### Computed maximum zone-centre phonon frequency without LO shift, volume per atom and band gap, crystals that contain oxygen

For 6 crystals that contain oxygen, the table shows maximum zone-centre phonon frequency without LO shift, volume per atom and band gap. These are results of PBE calculations run in VASP 6.6.1.

<table>
<tr><th>crystal</th><th>max. phonon at Γ, no LO shift (cm⁻¹)</th><th>volume per atom (Å³)</th><th>band gap (eV)</th></tr>
<tr><td>CO2 (P6_322)</td><td>1307.27</td><td>9.0</td><td>5.464</td></tr>
<tr><td>LiNiIO6 (P312)</td><td>660.19</td><td>11.5</td><td>1.103</td></tr>
<tr><td>LaGeNO2 (Pmma)</td><td>867.28</td><td>11.8</td><td>0.000</td></tr>
<tr><td>K2CaC2O6 (R-3m)</td><td>1385.04</td><td>14.4</td><td>4.352</td></tr>
<tr><td>SiO2 (Imma)</td><td>1219.70</td><td>19.0</td><td>5.381</td></tr>
<tr><td>TiSiO4 (P6_3mc)</td><td>1107.93</td><td>20.9</td><td>3.992</td></tr>
</table>

As a rule, though with exceptions, a crystal with a higher maximum zone-centre phonon frequency without LO shift here also has a larger band gap. LaGeNO2 and LiNiIO6 are an exception. The maximum zone-centre phonon frequency without LO shift of LaGeNO2, 867.28 cm⁻¹, exceeds that of LiNiIO6, 660.19 cm⁻¹, yet the band gap of LaGeNO2 is smaller: 0.000 eV against 1.103 eV. The band gap ranges from 0.000 eV for LaGeNO2 to 5.464 eV for CO2. Band gaps calculated with PBE are usually smaller than measured ones.